This exercise uses 14 crystals of three elements. Their minimum direct gaps come from calculations with HSE06+D3(BJ) in VASP 6.6.1. Structure relaxation was done earlier, with r2SCAN+D3(BJ). The mean atomic mass was worked out from the formula. It is not a result of the calculations.

```
crystal          mean atomic mass (u)  minimum direct gap (eV)
P8Se11S (P1)                     57.4                     2.72
ZnSnO2 (Pm)                      54.0                     1.28
ZrMo2O8 (C2/m)                   37.4                     4.45
GeSeS (P2/m)                     61.2                     0.84
WMo2S6 (P-6m2)                   63.1                     1.94
Sb2TeSe2 (C2/m)                 105.8                     0.32
ZrSeS (P2/m)                     67.4                     1.40
In2TeSe (R3m)                   109.1                     0.79
H8C9O (P2_1/c)                    7.3                     3.57
FeC5O5 (C2/c)                    17.8                     4.90
Sn3TeSe8 (R-3m)                  93.0                     1.22
MoSeS (R3m)                      69.0                     2.04
ZrHf4S10 (C2/m)                  75.1                     1.80
AlGeTe3 (P-31m)                  96.5                     1.77
```

- The mean atomic mass and the minimum direct gap mostly move in opposite ways. A crystal with a higher mean atomic mass usually has a smaller minimum direct gap.
- The trend has exceptions. One is MoSeS. Its mean atomic mass is 69.0 u, above the 54.0 u of ZnSnO2. But its minimum direct gap, 2.04 eV, is larger than the 1.28 eV of ZnSnO2.
- FeC5O5 has the largest minimum direct gap in the table, 4.90 eV. The smallest minimum direct gap belongs to Sb2TeSe2, with 0.32 eV.